The table below lists the work function and surface energy of 10 films that contain palladium, all of which were calculated with PBE in SIESTA.

```
crystal         crystal structure   film  work function (eV)  surface energy (J/m²)
CoNi2Pd(010)                 C2/m  7.8 Å                 4.1                    2.3
HfPdSi(010)                  Pnma  3.9 Å                 4.3                    2.0
PdPt3(111)             Cu3Au type  6.9 Å                 5.5                    1.7
GaPd2(010)                   Pnma  6.2 Å                 4.5                    1.4
Al2Pd3(110)                I4/mmm  4.4 Å                 4.5                    1.4
AgAu2Pd(11-20)              P-6m2  4.3 Å                 4.7                    1.3
NiPdGe(11-20)                P3m1  4.1 Å                 4.4                    1.3
Au2Pd(001)                 I4/mmm  5.9 Å                 4.9                    1.3
Ag3Pd(111)             Cu3Au type  9.4 Å                 4.5                    1.0
InPd2Sb(100)                 Pmma  5.3 Å                 4.3                    0.6
```

The values of work function give no useful indication of the surface energy within this set of crystals. The calculated work function reaches its largest value for PdPt3(111), namely 5.5 eV, and its smallest for CoNi2Pd(010), namely 4.1 eV.